The table lists the formation energy, volume per atom and density of 8 crystals that contain silver, calculated with PET-OMAD-S in UPET. Mean atomic mass is set by the formula alone and is not a calculated quantity.

| crystal | formation energy (eV/atom) | volume per atom (Å³) | mean atomic mass (u) | density (g/cm³) |
|---|---|---|---|---|
| Ag6SiSb (Pmm2) | 0.0864 | 17.38 | 99.6 | 9.52 |
| Cd2AgSn (F-43m) | 0.0805 | 21.18 | 112.8 | 8.85 |
| AgSn (CsCl type) | 0.0622 | 20.92 | 113.3 | 8.99 |
| AgAu2 (P6_3/mmc) | 0.0479 | 17.11 | 167.3 | 16.24 |
| LiAg7 (Fm-3m) | −0.0650 | 16.34 | 95.3 | 9.68 |
| NaAg2SbTe4 (I-42m) | −0.1032 | 34.29 | 108.9 | 5.27 |
| LiAg3Se2 (C2/m) | −0.3122 | 19.97 | 81.4 | 6.77 |
| K2AgSbCl6 (Fm-3m) | −1.2439 | 28.84 | 52.1 | 3.00 |

Crystals with a higher density tend to have a smaller volume per atom. Compare Cd2AgSn and LiAg3Se2: Cd2AgSn has the higher density, 8.85 g/cm³ against 6.77 g/cm³, yet its volume per atom of 21.18 Å³ is larger than the 19.97 Å³ found for LiAg3Se2. The mean atomic mass of Cd2AgSn, 112.8 u, exceeds that of LiAg3Se2, 81.4 u. This is why Cd2AgSn is the denser crystal, even with a larger volume per atom. Taken as a group, the 3 crystals that contain antimony have a mean volume per atom of 26.84 Å³, while the others have one of 19.10 Å³. Of all entries, NaAg2SbTe4 has the largest volume per atom, at 34.29 Å³, and LiAg7 the smallest, at 16.34 Å³.